### Table of substitution energy, change in volume per atom and maximum gap near the Fermi level for point defects in crystals that contain indium

Each row gives one of 18 point defects in crystals that contain indium. The columns hold the substitution energy, change in volume per atom and maximum gap near the Fermi level, as calculated with PBEsol in VASP.

| crystal | crystal structure | defect | substitution energy (eV) | change in volume (%) | max. gap near the Fermi level (eV) |
|---|---|---|---|---|---|
| In2PO5 | P-1 | As-doped, cell of 32 atoms | 6.26 | 6.117 | 0.903 |
| AlGaInN3 | P3m1 | Cd-doped, cell of 36 atoms | 1.75 | −0.351 | 0.664 |
| AlInCdO4 | R3m | Si-doped, cell of 28 atoms | 1.16 | −0.020 | 0.932 |
| ScZnInO4 | R3m | Au-doped, cell of 28 atoms | 4.28 | 1.952 | 0.598 |
| GaIn2P3 | I-4m2 | Cd-doped, −1% biaxial strain in the (001) plane, cell of 30 atoms | 1.26 | 0.559 | 0.855 |
| ScInCu2O4 | P2/m | Pd-doped, cell of 32 atoms | 1.02 | 0.101 | 0.653 |
| AlGaIn2N4 | P3m1 | Cd-doped, cell of 32 atoms | 4.67 | 2.403 | 0.554 |
| Sc2InN3 | Immm | C-doped, cell of 30 atoms | 3.88 | 0.756 | 0.905 |
| Ga4In2As5P | Pmm2 | Zn-doped, cell of 24 atoms | 0.68 | −0.408 | 0.222 |
| MgAlInO4 | R3m | Pb-doped, cell of 28 atoms | 6.88 | 6.085 | 1.116 |
| Sc3InN4 | R-3m | Pb-doped, cell of 32 atoms | 2.34 | 0.803 | 0.395 |
| Al4InAs2P3 | Imm2 | Zn-doped, cell of 30 atoms | 1.39 | −0.283 | 1.236 |
| Al3In2AsP4 | R3m | Sn-doped, cell of 40 atoms | 1.07 | −0.095 | 1.142 |
| AlInP2 | I-42d | Cd-doped, cell of 32 atoms | 1.14 | −0.145 | 1.581 |
| AlInAs2 | P-4m2 | Se-doped, cell of 32 atoms | 0.32 | 0.938 | 0.520 |
| Al2In3AsP4 | Cm | Hg-doped, cell of 30 atoms | 1.32 | −0.268 | 0.996 |
| Sc2AlInN4 | P2/m | Sn-doped, cell of 32 atoms | 3.54 | 2.032 | 1.503 |
| Al2GaIn2N5 | R3m | Mg-doped, cell of 30 atoms | −0.55 | −1.652 | 1.034 |

The substitution energy is highest for Pb-doped MgAlInO4, with 6.88 eV. It is lowest for Mg-doped Al2GaIn2N5, with −0.55 eV. Where the change in volume per atom is larger, the substitution energy is mostly higher too. Compare Se-doped AlInAs2 with Cd-doped AlGaInN3. The change in volume per atom of Se-doped AlInAs2 is larger, at 0.938 % versus −0.351 %. Its substitution energy, at 0.32 eV versus 1.75 eV, is lower all the same.

Each defect is neutral. The pure elements serve as the source and sink of atoms in the energies.